For 14 crystals of space group R3m, we calculated the minimum optical phonon frequency, shear modulus and elastic constant C12 with PBEsol in the unnamed code, and the results are collected in the table below.

| crystal | min. optical phonon at Γ (cm⁻¹) | shear modulus (GPa) | C12 (GPa) |
|---|---|---|---|
| Al2TeC | 108 | 33 | 35 |
| In5As3P2 | 32 | 28 | 41 |
| ZrTaNbVC4 | 113 | 205 | 154 |
| Al3InBAs5 | 37 | 36 | 49 |
| LiCSN | 99 | 5 | 11 |
| MnInAsSe | 41 | 19 | 44 |
| Ti2GaN | 122 | 118 | 81 |
| Zn5Cd2S7 | 29 | 28 | 54 |
| Ti7NbC4 | 194 | 72 | 96 |
| ZrVC | 223 | 60 | 110 |
| Ga5SbAs3P | 38 | 39 | 42 |
| AlIn4As5 | 32 | 28 | 40 |
| WMoGe | 90 | 48 | 140 |
| Cd2SbCl | 17 | 4 | 44 |

With few exceptions, the shear modulus is higher where the minimum optical phonon frequency is higher. Exceptions do occur. LiCSN has a higher minimum optical phonon frequency than Al3InBAs5 (99 cm⁻¹ against 37 cm⁻¹), yet its shear modulus is lower (5 GPa against 36 GPa). The minimum optical phonon frequency ranges from 17 cm⁻¹ for Cd2SbCl to 223 cm⁻¹ for ZrVC. For the 5 entries that contain carbon, the mean minimum optical phonon frequency is 147 cm⁻¹, against 49 cm⁻¹ for the others.

Whether each of these crystals can actually be made is not established by such calculations. Some are known only on paper.